Distance to the site's neighbours and substitution energy of point defects in crystals that contain tantalum

Each row is one of 17 point defects in crystals that contain tantalum. The distance to the site's neighbours and substitution energy come from calculations with MACE-MPA-0. The program was MACE.

| crystal | crystal structure | defect | mean distance to neighbours (Å) | substitution energy (eV) |
|---|---|---|---|---|
| TaMoSe4 | – | Cl-doped, sheet, cell of 36 atoms | 2.54 | -0.38 |
| Y4TaN5 | I4 | O-doped, cell of 40 atoms | 2.45 | -2.33 |
| Ta2Al5Ag | P4/mmm | Hg-doped, cell of 32 atoms | 2.89 | 1.40 |
| TaN | P-62m | B-doped, cell of 36 atoms | 2.17 | 2.20 |
| TaSe2 | – | Nb-doped, sheet, cell of 36 atoms | 2.68 | -0.26 |
| TaInSi2O8 | I-4m2 | Cd-doped, cell of 48 atoms | 2.34 | 2.08 |
| TaC | rock salt | Ga-doped, cell of 54 atoms | 2.24 | 3.81 |
| TaSeS | – | As-doped, sheet, cell of 36 atoms | 2.65 | 1.72 |
| Ta4N5 | I4/m | As-doped, cell of 36 atoms | 2.45 | 2.65 |
| HfTaNbC3 | I4mm | Mo-doped, cell of 30 atoms | 2.26 | 1.15 |
| Ta2Ni3 | P4/nmm | V-doped, cell of 40 atoms | 2.56 | 0.61 |
| TiTaO4 | Cmmm | Sb-doped, −1% biaxial strain in the (100) plane, cell of 24 atoms | 2.22 | 4.41 |
| HfTaNb2N4 | P3m1 | S-doped, cell of 32 atoms | 2.37 | 2.85 |
| TaAl3 | Cu3Au type | Fe-doped, cell of 32 atoms | 2.75 | -1.01 |
| LiTaO3 | R3c | Al-doped, cell of 40 atoms | 1.96 | 4.54 |
| TaSn3Se8 | – | In-doped, sheet, cell of 24 atoms | 2.81 | -0.08 |
| Ta3Sn | Pm-3n | Nb-doped, cell of 32 atoms | 3.08 | -0.18 |

Here distance to the site's neighbours and substitution energy mostly move in opposite directions. A larger distance to the site's neighbours usually comes with a lower substitution energy. Hg-doped Ta2Al5Ag is an exception. Its distance to the site's neighbours is larger than that of O-doped Y4TaN5 (2.89 Å against 2.45 Å). Yet its substitution energy is higher: 1.40 eV against -2.33 eV. Al-doped LiTaO3 has the highest substitution energy in the table, at 4.54 eV. O-doped Y4TaN5 has the lowest substitution energy, at -2.33 eV. 3 crystals in the table contain oxygen. Their mean substitution energy is 3.68 eV. The rest average 0.87 eV. These are neutral defects. The pure elements serve as the source and sink of atoms for their energies.